This table lists the Fermi velocity, band gap, formation energy and volume per atom of 11 crystals that contain aluminium, as calculated with revPBE in GPAW 26.7.0.

| crystal | mean Fermi velocity (×10⁵ m/s) | band gap (eV) | formation energy (eV/atom) | volume per atom (Å³) |
|---|---|---|---|---|
| AlFeCo2 (Heusler) | 6.392 | 0.00 | -0.354 | 11.854 |
| AlBiAsP (Pmm2) | 5.152 | 0.00 | -0.057 | 28.620 |
| Al2Co (CdI2 type) | 4.746 | 0.00 | -0.202 | 13.967 |
| AlFe (CsCl type) | 2.974 | 0.00 | -0.285 | 12.174 |
| Al2Mo (I4/mmm) | 2.988 | 0.00 | -0.093 | 15.663 |
| Al2Cu (CdI2 type) | 9.556 | 0.00 | -0.103 | 15.037 |
| ZrZn2Al (P4/mmm) | 5.970 | 0.00 | -0.394 | 17.137 |
| Al2Ni (CdI2 type) | 6.117 | 0.00 | -0.305 | 14.123 |
| AlNi (R-3m) | 6.107 | 0.00 | -0.407 | 12.840 |
| Al2Pt (antifluorite) | 9.867 | 0.00 | -0.857 | 17.806 |
| AlNi (P4/mmm) | 7.151 | 0.00 | -0.641 | 12.332 |

Formation energy shows no clear dependence on volume per atom here. Volume per atom ranges from 11.854 Å³ for AlFeCo2 to 28.620 Å³ for AlBiAsP.

As is usual for revPBE, the band gaps here are likely smaller than measured ones.